**Density, elastic constant C12, volume per atom and shear modulus for a set of crystals that contain gallium**

Each row is one of 13 crystals that contain gallium. The columns give the density, elastic constant C12, volume per atom and shear modulus. These are calculated values, obtained with SevenNet-0 in SevenNet.

```
crystal,structure,density (g/cm³),C12 (GPa),volume per atom (Å³),shear modulus (GPa)
LiGaS2,R3m,2.8,30.96,20.73,14
Al3GaCd4As4S4,R3m,4.4,35.89,24.47,18
AlGa3In2As6,P3m1,4.9,38.41,25.65,21
Mg2GaCuS4,I-42m,3.1,51.42,21.04,24
Ga5SbP2N2,R3m,4.9,52.88,18.88,16
GaIn2BiS6,R3,5.1,65.93,22.95,15
Gd2GaAu2Sb,P-6m2,10.7,107.29,23.35,19
GaBiO3,R32,8.2,145.79,13.25,43
Sc2GaInO6,P-6m2,5.0,152.24,12.39,61
LuAl2GaO6,R3,6.4,152.93,10.19,84
ScGa3O6,R3,5.5,162.86,10.53,73
ScZnGaC2,P-4m2,5.0,163.30,13.62,48
VGaO3,R-3,5.4,188.40,10.40,46
```

Among these crystals, the shear modulus of LuAl2GaO6 is highest, at 84 GPa. The shear modulus of LiGaS2 is lowest, at 14 GPa. Sorting by elastic constant C12 roughly sorts by shear modulus too. Crystals with a higher elastic constant C12 mostly have a higher shear modulus.

GaIn2BiS6 is an exception. Its elastic constant C12 is higher than that of AlGa3In2As6 (65.93 GPa against 38.41 GPa). Yet its shear modulus is lower: 15 GPa against 21 GPa. Of the crystals listed, 5 contain oxygen. On average their shear modulus is 61 GPa. The other crystals average 22 GPa.